Point defects in crystals that contain palladium and their change in volume per atom and distance to the site's neighbours

The table below lists 6 point defects in crystals that contain palladium with their change in volume per atom and distance to the site's neighbours. All values were calculated with EAM in LAMMPS 22 Jul 2025.

```
crystal      crystal structure                      defect  change in volume (%)  mean distance to neighbours (Å)
AuPd                      R-3m  Ag-doped, cell of 32 atoms                -0.102                           2.8279
Ni5Pd3                      Pm                    8.33% Co                -1.141                           2.6219
Co5Ni4Pd                  P3m1                      25% Fe                 0.387                           2.5255
Fe3Ni4Pd4Pt                 Pm                      25% Ag                 1.563                           2.6935
FeCoNiPd                  Pmmm                    12.5% Ag                 1.462                           2.6721
CoNiPd2                   Pmm2                    12.5% Fe                 0.045                           2.6302
```

The largest distance to the site's neighbours in the table belongs to Ag-doped AuPd (2.8279 Å). The smallest distance to the site's neighbours belongs to Co5Ni4Pd with 25% Fe (2.5255 Å). In this table there is no clear relation between change in volume per atom and distance to the site's neighbours. Averaged over the 3 crystals that contain cobalt, the distance to the site's neighbours is 2.6093 Å, compared with 2.7144 Å for the rest.